# Table of Poisson's ratio, elastic constant C44 and density for crystals that contain platinum

Calculations with PET-OMat-S in UPET 0.3.1 gave the Poisson's ratio, elastic constant C44 and density of 9 crystals that contain platinum, which the table reports.

| crystal | structure | Poisson's ratio | C44 (GPa) | density (g/cm³) |
|---|---|---|---|---|
| YPtBi | half-Heusler | 0.273 | 45.3 | 10.66 |
| Fe3Co2Pt3 | P-4m2 | 0.278 | 91.4 | 13.69 |
| CuPtIrRu | P4mm | 0.284 | 122.3 | 16.34 |
| Al6CoPtIr4 | P4/mmm | 0.308 | 108.0 | 12.09 |
| Co2Pd5Pt | P4/mmm | 0.314 | 93.7 | 12.16 |
| AlPtMo6 | Pm-3 | 0.321 | 74.0 | 10.66 |
| Cu4Pt | R-3m | 0.330 | 49.8 | 11.64 |
| MnPtAs | half-Heusler | 0.387 | 34.8 | 9.94 |
| Al2CuPt | P4mm | 0.392 | 13.6 | 8.91 |

In the table, the density of CuPtIrRu (16.34 g/cm³) is the highest, and that of Al2CuPt (8.91 g/cm³) the lowest. Across the table, the elastic constant C44 mostly increases with the density. The tendency does not hold for Fe3Co2Pt3 compared with Al6CoPtIr4. Although the density of Fe3Co2Pt3 is higher, at 13.69 g/cm³ against 12.09 g/cm³, its elastic constant C44 of 91.4 GPa is lower than the 108.0 GPa of Al6CoPtIr4.